Crystals of space group P3m1 compared by density and mean nearest-neighbour distance

For 13 crystals of space group P3m1, the density and mean nearest-neighbour distance were calculated with PET-MAD-S 1.6 in UPET 0.3.1, and the results are collected below. Only the mean atomic mass is not a calculated result. It is obtained from the formula.

\begin{tabular}{lrrr}
\hline
crystal & density (g/cm³) & mean nearest-neighbour distance (Å) & mean atomic mass (u) \\
\hline
Ca2Zn2SeS3 & 3.08 & 2.44 & 48.26 \\
K2Cd2SbP & 3.62 & 2.91 & 75.96 \\
Si3Ge2C & 3.85 & 2.14 & 40.25 \\
Sc2AlGaN4 & 4.00 & 1.97 & 30.33 \\
MgCdTeS & 4.24 & 2.56 & 74.09 \\
GaBPN & 4.42 & 1.78 & 31.38 \\
Sc2InN3 & 4.59 & 2.11 & 41.13 \\
Cd2PI & 4.98 & 2.60 & 95.67 \\
MgZn5Cd2Te8 & 5.39 & 2.68 & 99.80 \\
Zr5Ge3PbC3 & 6.07 & 2.37 & 76.44 \\
AlGa4BiN6 & 6.64 & 1.97 & 49.91 \\
In3Cu & 7.73 & 2.89 & 102.00 \\
La2Al3Ga3PdPt3 & 9.43 & 2.71 & 104.97 \\
\hline
\end{tabular}

Crystals with a larger mean nearest-neighbour distance tend to have a higher mean atomic mass as well. One exception is K2Cd2SbP, which has a larger mean nearest-neighbour distance than MgZn5Cd2Te8 (2.91 Å against 2.68 Å) but a lower mean atomic mass (75.96 u against 99.80 u). At 2.91 Å, the mean nearest-neighbour distance of K2Cd2SbP is the largest in the table. At the other end stands GaBPN, whose mean nearest-neighbour distance of 1.78 Å is the smallest. Calculations of this kind do not tell us whether all of these crystals can actually be made, and some of them exist only on paper.